**Values of formation energy and c-axis product of resistivity and mean free path for crystals of space group P4/mmm**

Here 13 crystals of space group P4/mmm are listed with formation energy and c-axis product of resistivity and mean free path. These values were calculated in the unnamed plane-wave code with r2SCAN.

| crystal | formation energy (eV/atom) | c-axis product of resistivity and mean free path (×10⁻¹⁶ Ω m²) |
|---|---|---|
| Ta3AlRu2 | -0.29 | 52.824 |
| InMo3 | 0.24 | 17.822 |
| TiAl3Ni2 | -0.61 | 16.430 |
| Sc2GaAg | -0.50 | 12.445 |
| Zr2Hf2C | -0.32 | 11.790 |
| HfNbGe2 | -0.40 | 11.450 |
| ZrHfCN | -1.56 | 10.704 |
| HfNbC2 | -0.92 | 8.980 |
| InCuSn2 | 0.31 | 8.888 |
| AlNiCu2 | -0.29 | 8.292 |
| HfTaCN | -1.27 | 7.102 |
| NbRuMo2 | 0.04 | 6.475 |
| TaRhRu2 | -0.36 | 6.086 |

Sorting the table by the formation energy does not bring the c-axis products of resistivity and mean free path into any clear order. The formation energy ranges from -1.56 eV/atom for ZrHfCN to 0.31 eV/atom for InCuSn2. The 4 crystals that contain carbon have a mean formation energy of -1.02 eV/atom. For the others the mean is -0.21 eV/atom.